The table below lists the mean nearest-neighbour distance and surface energy of 8 films with (100) faces, all calculated with PET-OMat-S in UPET.

```
crystal,crystal structure,film,mean nearest-neighbour distance (Å),surface energy (J/m²)
KMgSb(100),P4/nmm,19.4 Å,3.1236,0.4
LiCoPO4(100),I-4,7.1 Å,1.6546,0.6
ZrTi2N3(100),C2/m,19.6 Å,2.1213,0.9
CrSnO4(100),Cmmm,9.8 Å,1.9584,1.0
Nb4N3(100),I4/mmm,10.9 Å,2.1501,1.3
NiRuGe2(100),P2_1,9.5 Å,2.4394,1.3
Ga2InN3(100),Cmc2_1,15.0 Å,1.9722,1.5
TiNbSi2(100),Immm,3.6 Å,2.5509,1.9
```

At one end of the range is KMgSb(100), whose mean nearest-neighbour distance is largest in the table at 3.1236 Å, and at the other end is LiCoPO4(100), whose mean nearest-neighbour distance is smallest, at 1.6546 Å. We looked for a connection between surface energy and mean nearest-neighbour distance in these data but found none that is clear.